We computed the minimum direct gap and electron affinity of 10 films with (110) faces with r2SCAN in VASP. The values are listed below.

```
crystal	crystal structure	film	minimum direct gap (eV)	electron affinity (eV)
CuI(110)	zinc blende	19.0 Å	1.875	2.9
HgSe(110)	zinc blende	4.3 Å	1.373	4.2
KCl(110)	rock salt	6.6 Å	4.910	1.0
ZnO(110)	P4_2/mnm	9.8 Å	1.530	4.5
TaAgS3(110)	Cmcm	6.5 Å	0.749	5.0
SiGe(110)	zinc blende	5.9 Å, H-capped	1.778	3.1
Si3Ge(110)	Pmma	4.1 Å, H-capped	3.205	3.0
C(110)	diamond	6.3 Å, H-capped	2.688	0.6
CdSe(110)	zinc blende	4.3 Å	2.274	3.7
Ge(110)	Ia-3	9.8 Å, H-capped	0.201	4.2
```

Of all entries, KCl(110) shows the largest minimum direct gap, at 4.910 eV, while Ge(110) shows the smallest minimum direct gap, at 0.201 eV. Looking down the table, one sees that the minimum direct gap mostly runs opposite to the electron affinity: crystals with a larger electron affinity usually have a smaller minimum direct gap. The trend does not hold for ZnO(110) and Ge(110). Although ZnO(110) has the larger electron affinity of the two (4.5 eV against 4.2 eV), its minimum direct gap is larger than that of Ge(110) (1.530 eV against 0.201 eV).